I calculated the Fermi velocity and lattice parameter a for 7 crystals with the Heusler structure that contain tin with MS2, using GPAW, and list the results below.

```
crystal,mean Fermi velocity (×10⁵ m/s),a (Å)
TiNi2Sn,3.563,6.04
ScNi2Sn,3.934,6.18
HfNi2Sn,4.266,6.19
LuNi2Sn,3.975,6.29
ScPd2Sn,5.340,6.51
HfPt2Sn,6.411,6.56
MnAu2Sn,9.046,6.61
```

On the whole, the lattice parameter a rises with the Fermi velocity, though not for every pair. HfNi2Sn goes against this. Its Fermi velocity is higher than that of LuNi2Sn (4.266 ×10⁵ m/s against 3.975 ×10⁵ m/s), yet its lattice parameter a is smaller (6.19 Å against 6.29 Å). Of all entries, MnAu2Sn shows the highest Fermi velocity (9.046 ×10⁵ m/s) and TiNi2Sn the lowest (3.563 ×10⁵ m/s). Taking only the 4 crystals that contain nickel, the mean Fermi velocity is 3.934 ×10⁵ m/s, compared with 6.932 ×10⁵ m/s for all other entries.